# Results for crystals that contain indium: mean nearest-neighbour distance, formation energy and density

The mean nearest-neighbour distance, formation energy and density of 16 crystals that contain indium were computed with CP2K, using PBE, and are shown in the following table. The mean atomic mass column needs no calculation, since it follows from the formula alone.

| crystal | mean nearest-neighbour distance (Å) | formation energy (eV/atom) | mean atomic mass (u) | density (g/cm³) |
|---|---|---|---|---|
| AlGaIn2S6 (P-6m2) | 2.46 | -0.6404 | 51.9 | 4.0 |
| Al2In2Sb2PN (P3m1) | 2.35 | -0.0717 | 71.5 | 4.6 |
| AlIn4As3P2 (R3m) | 2.58 | -0.2857 | 77.3 | 4.7 |
| Al2In5As6N (Imm2) | 2.53 | -0.1942 | 78.0 | 5.0 |
| AlIn3Sb4 (R3m) | 2.81 | -0.1392 | 107.3 | 5.1 |
| GaInAs2 (R3m) | 2.55 | -0.2720 | 83.6 | 5.2 |
| Ga3InSb4 (P3m1) | 2.73 | -0.1349 | 101.4 | 5.3 |
| In3SbAs2 (Imm2) | 2.72 | -0.1996 | 102.7 | 5.3 |
| AlIn5Sb3N3 (Pm) | 2.30 | 0.0980 | 84.0 | 5.6 |
| AlIn2N3 (Cmc2_1) | 2.05 | -0.3727 | 49.8 | 5.8 |
| InBN2 (R3m) | 1.72 | 0.1881 | 38.4 | 5.9 |
| Sc2AlIn2N5 (R3m) | 2.24 | -0.8451 | 41.7 | 6.0 |
| ScIn3O6 (R3) | 2.13 | -1.9978 | 48.5 | 6.2 |
| In2O3 (Pnma) | 2.15 | -1.2884 | 55.5 | 7.1 |
| GaIn4N5 (R-3m) | 2.31 | 0.3119 | 59.9 | 7.9 |
| LiInIr4O8 (F-43m) | 2.10 | -0.7663 | 72.8 | 9.5 |

The largest mean nearest-neighbour distance in the table belongs to AlIn3Sb4, at 2.81 Å. The smallest belongs to InBN2, at 1.72 Å. As a rule, the mean atomic mass is higher where the mean nearest-neighbour distance is larger, though the rule is not strict. One exception is AlGaIn2S6. Its mean nearest-neighbour distance is larger than that of LiInIr4O8 (2.46 Å against 2.10 Å), and still its mean atomic mass, at 51.9 u, is lower than that of LiInIr4O8, at 72.8 u.